The mean nearest-neighbour distance and band gap of 11 crystals that contain oxygen were calculated with PBE in the unnamed plane-wave code and are listed below. The column of mean atomic mass is derived from the formula alone.

```
crystal         structure  mean nearest-neighbour distance (Å)  mean atomic mass (u)  band gap (eV)
LuTaO4               C2/c                                 1.97                  70.0           4.12
MgZn3O4                Pm                                 1.99                  35.6           1.27
Gd2O3                R-3c                                 2.29                  72.5           3.16
Li7SbO6                R3                                 1.94                  19.0           3.54
Li4MnFe3As4O16         Pm                                 1.83                  28.8           0.17
Sc3GaO6                R3                                 2.02                  30.1           4.26
ZnSnO3               Pnma                                 2.04                  46.4           1.09
InBO3                R-3c                                 1.55                  34.7           2.63
Ba3TaRu2O9         P4/mmm                                 2.17                  62.6           0.00
LuScAlGaO6             R3                                 1.97                  41.3           4.20
LaAlO3             I4/mcm                                 2.04                  42.8           3.57
```

Mean atomic mass and mean nearest-neighbour distance mostly rise together: a higher mean atomic mass usually means a larger mean nearest-neighbour distance. An exception: the mean atomic mass of LuTaO4 is higher than that of LaAlO3 (70.0 u against 42.8 u), but its mean nearest-neighbour distance is smaller (1.97 Å against 2.04 Å). The largest mean nearest-neighbour distance belongs to Gd2O3, at 2.29 Å. The smallest belongs to InBO3, at 1.55 Å.

The calculations say nothing about whether every one of these crystals can be made. Some have only been described on paper.